Calculated band gap and net spin moment per atom for crystals that contain vanadium

Here I have collected band gap and net spin moment per atom for 15 crystals that contain vanadium. All values were calculated with PBEsol, using GPAW 26.7.0. The structures used here come from earlier relaxations with r2SCAN.

```
crystal	structure	band gap (eV)	net moment per atom (μB)
VBe12	I4/mmm	0.0	0.017
LiVPO5	Aem2	0.5	0.125
VBeAg2Se4	I-4	0.0	0.125
TiVO4	Pnc2	0.0	0.167
Li6VBr4Cl4	I4/mmm	1.3	0.200
Li6VBr2Cl6	Fm-3m	1.4	0.200
Li6VBr7Cl	I4mm	1.2	0.200
Li6VCl8	Fm-3m	1.4	0.200
Li6VBr8	Fm-3m	1.2	0.200
VPbO3	P4mm	0.0	0.200
TiTaNbVO8	Pm	0.0	0.221
TiTaV2O8	Pm	0.0	0.250
TiV2WO8	P2	0.0	0.333
VWO4	Pnc2	0.0	0.420
RbVBr3	P6_3/mmc	0.4	0.600
```

Knowing the net spin moment per atom of a crystal here says little about its band gap.